**Ionisation energy and electron affinity for a set of films with (11-20) faces**

Calculated ionisation energy and electron affinity are given for 12 films with (11-20) faces, using revPBE as implemented in SIESTA. The structures used here come from relaxations with PBE.

\begin{tabular}{lrrrr}
\hline
crystal & crystal structure & film & ionisation energy (eV) & electron affinity (eV) \\
\hline
NaNbO2(11-20) & P6\_3/mmc & 4.5 Å & 2.02 & 2.0 \\
YScInN3(11-20) & P3m1 & 10.1 Å & 3.22 & 2.1 \\
BaCd2BiSb(11-20) & P3m1 & 4.9 Å & 3.78 & 2.5 \\
Ga3Sb2As(11-20) & P3m1 & 6.4 Å & 4.57 & 4.3 \\
Ga2SbAs(11-20) & R3m & 6.3 Å & 4.60 & 4.4 \\
Al4InSb5(11-20) & R3m & 6.7 Å & 4.63 & 4.5 \\
CsRbI2(11-20) & R-3m & 10.8 Å & 4.75 & 0.9 \\
CoPtSeO(11-20) & R3m & 6.3 Å & 4.78 & 4.7 \\
B2PN(11-20) & R3m & 7.3 Å & 4.95 & 4.7 \\
SiGe3(11-20) & P3m1 & 6.0 Å, H-capped & 4.96 & 2.9 \\
ScAlMgO4(11-20) & R3m & 4.9 Å & 5.14 & 1.6 \\
Al2Ga3P5(11-20) & R3m & 3.9 Å & 5.56 & 3.4 \\
\hline
\end{tabular}

Across these crystals, ionisation energy does not follow electron affinity in any evident way. Ionisation energies range from 2.02 eV for NaNbO2(11-20) to 5.56 eV for Al2Ga3P5(11-20).